### Point defects in crystals that contain chromium: gap between filled and empty levels and maximum atomic spin moment

The table lists the gap between filled and empty levels and maximum atomic spin moment of 8 point defects in crystals that contain chromium, calculated with LAK in VASP. All structures were first relaxed with PBEsol, a method other than the one used here.

```
crystal	crystal structure	defect	gap between filled and empty levels (eV)	max. spin moment of an atom (μB)
CuCrO2	C2/m	Cr-on-Cu antisite, cell of 32 atoms	1.095	3.964
Cr2CdS4	spinel	25% Co	1.233	3.003
NaCrSe2	R-3m	14.3% Pt	0.000	3.101
CrAgS2	R3m	S vacancy (6-fold site), −2% biaxial strain in the (0001) plane, cell of 27 atoms	0.921	3.074
CrAuS2	R-3m	Cr-on-Au antisite, cell of 32 atoms	0.481	4.126
MgCr2O4	I4_1/amd	Zn-doped, cell of 28 atoms	2.752	2.832
CrGeTe3	–	Sb-doped, sheet, cell of 30 atoms	0.301	3.198
MnCr2O4	spinel	Bi-doped, cell of 28 atoms	0.000	4.373
```

A larger gap between filled and empty levels generally goes with a smaller maximum atomic spin moment, although not in every case. The Cr-on-Au antisite in CrAuS2 and NaCrSe2 with 14.3% Pt run against this tendency. The Cr-on-Au antisite in CrAuS2 has the larger gap between filled and empty levels of the two (0.481 eV against 0.000 eV), yet its maximum atomic spin moment is larger (4.126 μB against 3.101 μB).